The net spin moment per atom, degree of spin polarisation near the Fermi level and density of states near the Fermi level reported here for 7 crystals that contain cobalt are calculated values. I obtained them with LDA, as implemented in GPAW, and list them in the table. All calculations start from structures that I relaxed previously with PBEsol.

```
crystal      structure  net moment per atom (μB)  degree of spin polarisation (%)  DOS within 0.2 eV of the Fermi level (states/eV per atom)
Co5Cu             C2/m                      1.28                               66                                                       1.02
Co3Ag            P-6m2                      1.16                               62                                                       0.96
CoPt              R-3m                      1.04                               62                                                       1.06
Co3Cu2Ru          Pmmm                      0.84                               42                                                       1.15
CoCu           WC type                      0.73                               66                                                       1.13
Al3FeCo2Ni2       I4mm                      0.58                               29                                                       0.69
CoNiSn            P3m1                      0.00                                4                                                       0.92
```

At 1.28 μB, the net spin moment per atom of Co5Cu is the largest in the table. The smallest net spin moment per atom, 0.00 μB, belongs to CoNiSn. On the whole, the net spin moment per atom rises with the degree of spin polarisation near the Fermi level: where the degree of spin polarisation near the Fermi level is higher, the net spin moment per atom is mostly larger too. I find a departure from this tendency in CoCu and Co3Ag. The degree of spin polarisation near the Fermi level is 66 % for CoCu and 62 % for Co3Ag, so it is higher for CoCu, yet the net spin moment per atom of CoCu, 0.73 μB, is smaller than the 1.16 μB of Co3Ag.